**Calculated maximum zone-centre phonon frequency without LO shift, elastic constant C11, bulk modulus and shear modulus of crystals that contain zinc**

The following values of maximum zone-centre phonon frequency without LO shift, elastic constant C11, bulk modulus and shear modulus were computed for 12 crystals that contain zinc. All calculations were performed with PET-OMat-S in UPET.

| crystal | max. phonon at Γ, no LO shift (cm⁻¹) | C11 (GPa) | bulk modulus (GPa) | shear modulus (GPa) |
|---|---|---|---|---|
| ZnBe4Pd (F-43m) | 766.1 | 283.40 | 142 | 109 |
| Zn3Ni3AuPt (P-4m2) | 219.1 | 196.75 | 156 | 48 |
| ZnCu (CsCl type) | 195.1 | 122.73 | 115 | 33 |
| ZnSn3S4 (Pm-3m) | 126.2 | 122.67 | 56 | 26 |
| LiY2ZnIn2 (P-6m2) | 389.6 | 101.52 | 52 | 29 |
| MgZn4Se4S (R3m) | 326.4 | 94.18 | 55 | 25 |
| Na2Zn2SeC (P4mm) | 453.0 | 90.60 | 42 | 13 |
| Y2ZnPdSn4 (P4/mmm) | 192.3 | 83.42 | 65 | 23 |
| MgZn4Te2Se3 (R3m) | 273.7 | 80.40 | 47 | 21 |
| ZnCd5Se4S2 (P3m1) | 277.1 | 71.31 | 49 | 17 |
| Zn2HgTe2S (P3m1) | 281.5 | 64.16 | 43 | 17 |
| Zn5Hg3Te8 (P3m1) | 179.1 | 61.21 | 38 | 18 |

The highest elastic constant C11 in the table is found for ZnBe4Pd, at 283.40 GPa, and the lowest elastic constant C11 for Zn5Hg3Te8, at 61.21 GPa. If the crystals are compared pairwise, the one with the higher shear modulus mostly also has the higher elastic constant C11. Exceptions do occur. For Zn5Hg3Te8, a shear modulus of 18 GPa is found together with an elastic constant C11 of 61.21 GPa, and for Na2Zn2SeC, a shear modulus of 13 GPa together with an elastic constant C11 of 90.60 GPa. Thus Zn5Hg3Te8 has the higher shear modulus, but its elastic constant C11 is lower.